Point defects in crystals that contain oxygen: maximum atomic spin moment and gap between filled and empty levels

Here we have calculated the maximum atomic spin moment and gap between filled and empty levels for 14 point defects in crystals that contain oxygen, using HSEsol as the method and the unnamed code as the program, and collected the results in a table. The geometry of each crystal was taken from a previous relaxation, which used r2SCAN as its method.

| crystal | crystal structure | defect | max. spin moment of an atom (μB) | gap between filled and empty levels (eV) |
|---|---|---|---|---|
| MnHO2 | P2_1/c | Cl-doped, cell of 32 atoms | 4.05 | 0.7 |
| ScFeBi2O6 | R3 | 16.7% Cl | 3.34 | 2.0 |
| MnAlO3 | P-1 | N-doped, cell of 30 atoms | 3.27 | 2.4 |
| KCrO2 | C2/m | H interstitial, cell of 33 atoms | 2.69 | 2.8 |
| K2WO4 | C2/m | W vacancy, cell of 27 atoms | 1.46 | 3.3 |
| ZrTi3O8 | P2 | Ti vacancy (site 1 of 3), cell of 23 atoms | 0.80 | 1.6 |
| Al3GaO6 | Cm | Al vacancy (site 1 of 3), cell of 29 atoms | 0.69 | 1.6 |
| MgZn7O8 | Amm2 | Zn vacancy (site 2 of 4), cell of 31 atoms | 0.43 | 0.2 |
| CaSeO4 | I4_1/a | Ca vacancy, cell of 23 atoms | 0.39 | 0.5 |
| Sr3As2O8 | R-3m | Sn-doped, cell of 26 atoms | 0.33 | 0.0 |
| CsPH2O4 | P2_1 | 25% Sn | 0.21 | 0.1 |
| Mg2TiGeO6 | R3 | Ga-doped, cell of 40 atoms | 0.14 | 0.0 |
| ZrHfTi2O8 | Cmm2 | Bi-doped, cell of 48 atoms | 0.13 | 0.8 |
| ZrHfO4 | P-4m2 | 25% Y | 0.09 | 0.0 |

The gap between filled and empty levels and the maximum atomic spin moment generally go up together here: where the gap between filled and empty levels is larger, the maximum atomic spin moment is usually larger too. An exception can be found in the W vacancy in K2WO4 and Cl-doped MnHO2. With 3.3 eV, the W vacancy in K2WO4 has a larger gap between filled and empty levels than Cl-doped MnHO2 with 0.7 eV, yet its maximum atomic spin moment (1.46 μB) is smaller than the maximum atomic spin moment of Cl-doped MnHO2 (4.05 μB).